This table covers 7 sheets that contain sulfur. The columns give electron affinity and ionisation energy, calculated with HSE06 using Quantum ESPRESSO 7.5. The crystal structures were relaxed beforehand with PBEsol.

```
crystal	electron affinity (eV)	ionisation energy (eV)
HfS2	5.13	6.837
NbRhS4	5.46	6.361
ZrHf2S6	5.14	6.902
BePS3	3.56	6.657
ZrHf4TiS12	5.30	6.773
CrCoS2Br2	5.24	6.639
Hf2TiS6	5.36	6.628
```

- The largest electron affinity belongs to NbRhS4. The smallest belongs to BePS3.
- Where the ionisation energy is higher, the electron affinity is usually smaller.
- The tendency does not hold for ZrHf2S6 and BePS3. ZrHf2S6 has a higher ionisation energy (6.902 eV vs. 6.657 eV). Its electron affinity is nonetheless larger (5.14 eV vs. 3.56 eV).